**Computed electronic permittivity, maximum zone-centre phonon frequency without LO shift and effective electron mass of crystals that contain aluminium**

For 10 crystals that contain aluminium, the electronic permittivity, maximum zone-centre phonon frequency without LO shift and effective electron mass were calculated with PBE, using the unnamed plane-wave code, and are given in the following table.

| crystal | structure | electronic relative permittivity | max. phonon at Γ, no LO shift (cm⁻¹) | electron mass (mₑ) |
|---|---|---|---|---|
| YScAlN3 | P3m1 | 9.280 | 647 | 0.29 |
| Al3As2P | P3m1 | 8.991 | 418 | 0.33 |
| YAl3Ga2N6 | P3m1 | 5.770 | 803 | 0.25 |
| ZnAl6SiN8 | Pm | 4.744 | 849 | 0.30 |
| Sc2AlInN4 | Cm | 8.733 | 630 | 0.53 |
| NaAlO2 | R-3m | 2.985 | 652 | 0.38 |
| Y2ScAlN4 | R-3m | 9.861 | 627 | 0.26 |
| Al3BN4 | Cmc2_1 | 4.781 | 842 | 0.57 |
| Al2InAs2P | Imm2 | 10.184 | 414 | 0.09 |
| AlInP2 | R3m | 9.402 | 408 | 0.12 |

Crystals with a higher electronic permittivity tend to have a lower maximum zone-centre phonon frequency without LO shift. An exception is Al3BN4 compared with NaAlO2. Although Al3BN4 has the higher electronic permittivity, 4.781 against 2.985, its maximum zone-centre phonon frequency without LO shift of 842 cm⁻¹ is higher than the 652 cm⁻¹ of NaAlO2. With respect to the maximum zone-centre phonon frequency without LO shift, the extremes are ZnAl6SiN8 at 849 cm⁻¹ and AlInP2 at 408 cm⁻¹. The 3 crystals that contain phosphorus have a mean maximum zone-centre phonon frequency without LO shift of 413 cm⁻¹. For the remaining crystals the mean is 721 cm⁻¹. It should be kept in mind that these calculations say nothing about whether all of the crystals can be made. Several of them exist only on paper.